Table of surface energy and band gap for films that contain sulfur

The table below lists the surface energy and band gap of 13 films that contain sulfur, all calculated with LDA in SIESTA.

| crystal | crystal structure | film | surface energy (J/m²) | band gap (eV) |
|---|---|---|---|---|
| CdHgS2(11-20) | R3m | 8.3 Å | 0.503 | 1.3 |
| MgCdS2(11-20) | P3m1 | 4.0 Å | 0.577 | 3.1 |
| MgZnSeS(11-20) | P3m1 | 16.1 Å | 0.514 | 2.4 |
| HfSO(001) | P2_13 | 11.3 Å | 1.931 | 1.9 |
| ScS(001) | rock salt | 7.7 Å | 0.761 | 0.0 |
| Zn2SeS(11-20) | P3m1 | 3.9 Å | 0.521 | 3.3 |
| MgZn2S3(010) | Cc | 11.5 Å | 0.737 | 2.9 |
| MgCdTeS(11-20) | R3m | 4.3 Å | 0.413 | 2.7 |
| Pb2SeS(110) | P4/mmm | 6.0 Å | 0.328 | 1.4 |
| SnS(010) | Pnma | 8.0 Å | 0.598 | 1.0 |
| MgSnCS(11-20) | R3m | 5.7 Å | -0.081 | 0.2 |
| CdHgSeS(11-20) | P3m1 | 4.2 Å | 0.402 | 2.1 |
| PbS(001) | rock salt | 8.8 Å | 0.446 | 0.9 |

There is no clear trend linking the band gap to the surface energy in this set. HfSO(001) has the highest surface energy in the table, at 1.931 J/m², while MgSnCS(11-20) has the lowest surface energy, at -0.081 J/m².